Crystals of space group P-3m1 that contain nitrogen: density, lattice parameter a and density of states near the Fermi level

Here we look at 8 crystals of space group P-3m1 that contain nitrogen. For each one, the table gives the density, lattice parameter a and density of states near the Fermi level, calculated with LDA using VASP.

| crystal | density (g/cm³) | a (Å) | DOS within 0.2 eV of the Fermi level (states/eV per atom) |
|---|---|---|---|
| Zr2NbN3 | 7.8 | 3.174 | 0.352 |
| Zr2WN3 | 10.3 | 3.153 | 0.432 |
| Ti4V2CN | 5.4 | 2.884 | 1.115 |
| TaNb2CN2 | 10.5 | 3.111 | 0.429 |
| HfNb2N3 | 10.5 | 3.114 | 0.419 |
| Ti4Ta2CN | 9.0 | 2.926 | 0.949 |
| Ti4Nb2CN | 6.2 | 2.925 | 0.938 |
| Nb2VCN2 | 7.6 | 3.054 | 0.599 |

The density of states near the Fermi level and the lattice parameter a tend to move in opposite directions: where the density of states near the Fermi level is higher, the lattice parameter a is mostly smaller. The trend is not followed by Zr2WN3 and TaNb2CN2. The density of states near the Fermi level of Zr2WN3 is higher (0.432 states/eV per atom, against 0.429 states/eV per atom for TaNb2CN2), while the lattice parameter a of Zr2WN3, at 3.153 Å, is larger than the 3.111 Å of TaNb2CN2. In the series Ti4V2CN 2.884 Å, Ti4Nb2CN 2.925 Å, Ti4Ta2CN 2.926 Å, one element moves down its group step by step, and the lattice parameter a increases with each step.

One thing to know about LDA: it usually underestimates volumes slightly, and so it overestimates densities slightly.